Let us work through a set of 14 crystals of two elements. Their mean nearest-neighbour distance and minimum direct gap were calculated with Quantum ESPRESSO at the PBEsol level and are listed below. The mean atomic mass listed here follows from the formula and does not depend on the calculations.

```
crystal           mean atomic mass (u)  mean nearest-neighbour distance (Å)  minimum direct gap (eV)
BeH2 (rutile)                      3.7                               1.5657                    4.299
SiO2 (I-42d)                      20.0                               1.6165                    5.802
BeS (wurtzite)                    20.5                               2.0931                    5.020
CaC2 (P-1)                        21.4                               1.6899                    2.341
AlO (Immm)                        21.5                               1.8935                    2.057
ZnF2 (P6_222)                     34.5                               1.8949                    4.199
Si4Ge (I-4m2)                     37.0                               2.3632                    0.399
KBr (rock salt)                   59.5                               3.2740                    4.364
BiO2 (C2/c)                       80.3                               2.1228                    1.187
Ru2Ge3 (P-4c2)                    84.0                               2.3995                    0.336
Bi2O3 (P31c)                      93.2                               2.1576                    1.448
PbS (P6_3/mmc)                   119.6                               2.8525                    1.284
TlCl (CsCl type)                 119.9                               3.2574                    1.786
Cs3Sb (Fm-3m)                    130.1                               3.9043                    1.118
```

Comparing the columns, crystals with a higher mean atomic mass mostly have a larger mean nearest-neighbour distance as well. A departure from this is found for Bi2O3 and KBr. Although the mean atomic mass of Bi2O3 is higher (93.2 u versus 59.5 u), its mean nearest-neighbour distance is smaller (2.1576 Å versus 3.2740 Å). If we sort by mean nearest-neighbour distance, Cs3Sb comes out on top with 3.9043 Å and BeH2 ends up last with 1.5657 Å.